Below you will find 6 crystals of space group C2. Their maximum atomic spin moments were calculated with rVV10, and VASP 6.6.1 was the program used. The column with the mean atomic mass is worked out from the formula and is not an output of the calculations.

| crystal | mean atomic mass (u) | max. spin moment of an atom (μB) |
|---|---|---|
| VNiP2S6 | 36.39 | 2.2 |
| VCrP2Se8 | 66.39 | 2.8 |
| VFeP2S6 | 36.11 | 3.0 |
| TiVP2Te6 | 92.64 | 1.9 |
| VMnP2S6 | 36.02 | 4.1 |
| VCoP2S6 | 36.42 | 2.1 |

Next, compare maximum atomic spin moment and mean atomic mass. In this table, a larger maximum atomic spin moment usually goes along with a lower mean atomic mass. Not every pair follows it. Compare VCrP2Se8 and VNiP2S6: the maximum atomic spin moment of VCrP2Se8 is 2.8 μB, that of VNiP2S6 is 2.2 μB, but for the mean atomic mass we find 66.39 u for VCrP2Se8 and 36.39 u for VNiP2S6, so the mean atomic mass of VCrP2Se8 is higher. Among these crystals, VMnP2S6 has the largest maximum atomic spin moment (4.1 μB). The smallest value, 1.9 μB, is found for TiVP2Te6.